The following table covers 9 point defects in crystals that contain germanium. Their distance to the site's neighbours and density of states near the Fermi level are not measured values but results of PBE calculations that I carried out with VASP 6.6.1.

```
crystal     crystal structure                      defect  mean distance to neighbours (Å)  DOS within 0.4 eV of the Fermi level (states/eV per atom)
Pt4Si3Ge                   Pm                    8.33% In                           2.7729                                                       0.26
Y2MgGe2                P4/mbm  La-doped, cell of 30 atoms                           3.4302                                                       0.33
W4Si7Ge                    Pm                    14.3% In                           2.7640                                                       0.25
HfSi5Ge2C4               Pmm2                       25% N                           1.9502                                                       0.26
Si2GeSnC2                P3m1                     12.5% N                           1.8085                                                       0.19
Si3GeSnC3                P3m1  Al-doped, cell of 32 atoms                           1.9136                                                       0.14
Si3GeSn4                   Pm                      25% Sb                           2.7678                                                       0.27
SiGe2Pb                   R3m                      25% Ga                           2.4920                                                       0.18
Si2GeC                   P3m1                    5.56% Ga                           2.3404                                                       0.16
```

A higher density of states near the Fermi level usually goes together with a larger distance to the site's neighbours in this table. HfSi5Ge2C4 with 25% N does not fit this tendency: its density of states near the Fermi level is higher than that of SiGe2Pb with 25% Ga (0.26 states/eV per atom against 0.18 states/eV per atom), yet its distance to the site's neighbours is smaller (1.9502 Å against 2.4920 Å). Another case I found runs against the trend as well. For Si2GeSnC2 with 12.5% N the density of states near the Fermi level is 0.19 states/eV per atom and for Si2GeC with 5.56% Ga it is 0.16 states/eV per atom, so Si2GeSnC2 with 12.5% N has the higher density of states near the Fermi level. Even so, the distance to the site's neighbours of Si2GeSnC2 with 12.5% N, 1.8085 Å, is smaller than that of Si2GeC with 5.56% Ga, 2.3404 Å. The mean density of states near the Fermi level is 0.19 states/eV per atom for the 4 crystals that contain carbon and 0.26 states/eV per atom for the others. At 0.33 states/eV per atom, the density of states near the Fermi level of La-doped Y2MgGe2 is the highest in the set. The lowest density of states near the Fermi level belongs to Al-doped Si3GeSnC3, with 0.14 states/eV per atom.